Listed: defect formation energy and density of states near the Fermi level of 11 point defects in crystals that contain indium. All values were calculated with r2SCAN in GPAW.

| crystal | crystal structure | defect | defect formation energy (eV) | DOS within 0.4 eV of the Fermi level (states/eV per atom) |
|---|---|---|---|---|
| AlInB2P4 | R3m | P vacancy (next to 1 Al and 3 B), cell of 31 atoms | 3.480 | 0.1 |
| Al2InPN2 | P3m1 | N vacancy (next to 3 Al and 1 In), cell of 23 atoms | 3.237 | 0.1 |
| Hf2InC | P6_3/mmc | Hf-on-In antisite, cell of 32 atoms | 1.653 | 0.4 |
| GaIn2Te3 | P-3m1 | Te-on-In antisite, cell of 24 atoms | 1.266 | 0.4 |
| KGa2In2 | I4/mmm | K-on-In antisite, cell of 25 atoms | 1.147 | 0.3 |
| Ga2InAu2 | P6_3/mmc | Au-on-In antisite, cell of 30 atoms | 0.881 | 0.3 |
| GaInTe2 | R-3m | Ga-on-Te antisite, cell of 28 atoms | 0.838 | 0.3 |
| Li3In | I4/mmm | In vacancy, cell of 31 atoms | 0.245 | 0.4 |
| InBP2 | R3m | H interstitial, cell of 29 atoms | -0.059 | 0.2 |
| InC | rock salt | B interstitial, cell of 33 atoms | -0.357 | 0.5 |
| Y3InP4 | Pm-3m | Y-on-In antisite, cell of 32 atoms | -3.858 | 0.1 |

The P vacancy in AlInB2P4 has the highest defect formation energy (3.480 eV) and the Y-on-In antisite in Y3InP4 the lowest defect formation energy (-3.858 eV). The defect formation energy is of no clear help in judging the density of states near the Fermi level for these crystals. All defects were taken as neutral. Their energies refer to atoms exchanged with the pure elements.